### Band gap, ionisation energy and surface energy for a set of films with (110) faces

Each of the 16 films with (110) faces in the table was calculated with PBE using GPAW, and the columns give their band gap, ionisation energy and surface energy.

```
crystal          crystal structure    film  band gap (eV)  ionisation energy (eV)  surface energy (J/m²)
SiCO4(110)                  C222_1   9.0 Å          4.749                   9.001                   -0.2
SiGeO4(110)                 C222_1  10.1 Å          3.842                   8.357                    1.0
CsKSnCl6(110)                F-43m   7.4 Å          2.795                   7.179                    0.1
LiCl(110)                rock salt  10.7 Å          5.161                   6.790                    0.3
Na2ClF(110)                 P4/mmm   8.0 Å          4.967                   6.704                    0.1
CsRbSnBr6(110)               F-43m   7.9 Å          1.717                   6.629                    0.1
CdS(110)               zinc blende   8.4 Å          1.657                   6.007                    0.3
KCl(110)                 rock salt  11.3 Å          4.299                   5.775                    0.3
CsTlBrCl(110)                 P4mm   6.9 Å          3.614                   5.213                    0.1
HfReTe2S2(110)                Imm2   5.3 Å          0.438                   5.087                    0.4
InAs(110)              zinc blende  19.6 Å          0.272                   4.824                    0.5
Na2Te(110)            antifluorite  10.4 Å          2.098                   4.668                    0.3
SrS(110)                 rock salt   4.2 Å          2.664                   4.636                    0.7
PbSe(110)                rock salt   8.7 Å          1.140                   4.529                    0.3
LiCuH2(110)                  I-42d   7.5 Å          1.611                   4.211                    0.6
Sc2Al2InN5(110)               C2/m   8.8 Å          0.636                   3.452                    1.9
```

On the whole, the band gap is larger where the ionisation energy is higher. InAs(110) and LiCuH2(110) go against this trend. InAs(110) has the higher ionisation energy of the two (4.824 eV against 4.211 eV), yet its band gap, 0.272 eV, is smaller than that of LiCuH2(110), 1.611 eV. Although the ionisation energy is almost equal for Na2ClF(110) (6.704 eV) and CsRbSnBr6(110) (6.629 eV), the band gap differs markedly, 4.967 eV against 1.717 eV. The ionisation energy ranges from 3.452 eV for Sc2Al2InN5(110) to 9.001 eV for SiCO4(110).